# Calculated values of transverse speed of sound, shear modulus, mean nearest-neighbour distance and formation energy across crystals of space group Pmm2

Below we give the transverse speed of sound, shear modulus, mean nearest-neighbour distance and formation energy for 11 crystals of space group Pmm2, as calculated with PET-MAD-S 1.6 in UPET.

| crystal | transverse speed of sound (km/s) | shear modulus (GPa) | mean nearest-neighbour distance (Å) | formation energy (eV/atom) |
|---|---|---|---|---|
| ZnGeSbP | 2.472 | 31 | 2.44 | −0.10 |
| B4SbAsP2 | 5.171 | 123 | 2.03 | −0.11 |
| Zn2PdRu | 2.404 | 58 | 2.62 | −0.14 |
| Ta3Nb3Al2 | 2.397 | 60 | 2.64 | −0.21 |
| CdHg3Te3S | 1.335 | 13 | 2.71 | −0.29 |
| Ga4SbAsP2 | 2.903 | 41 | 2.43 | −0.38 |
| Al4SbAsP2 | 3.440 | 39 | 2.44 | −0.54 |
| Al4AsP3 | 4.102 | 46 | 2.38 | −0.70 |
| Zn3CdTeSe2S | 2.175 | 25 | 2.45 | −0.79 |
| Mg3CdTe2SeS | 2.037 | 16 | 2.61 | −1.14 |
| TaNb2VN4 | 4.809 | 220 | 2.18 | −1.35 |

Of all entries, TaNb2VN4 shows the highest shear modulus, at 220 GPa, while CdHg3Te3S shows the lowest shear modulus, at 13 GPa. The shear modulus and the transverse speed of sound follow a common trend: where the shear modulus is higher, the transverse speed of sound is usually higher too. Compared with Al4SbAsP2, Ta3Nb3Al2 has a higher shear modulus (60 GPa against 39 GPa), yet a lower transverse speed of sound (2.397 km/s against 3.440 km/s), contrary to the trend. For the 3 entries that contain cadmium, the average shear modulus comes to 18 GPa, while the remaining entries average 77 GPa.

These calculations do not show whether all of these crystals can be made, and some of them exist only on paper.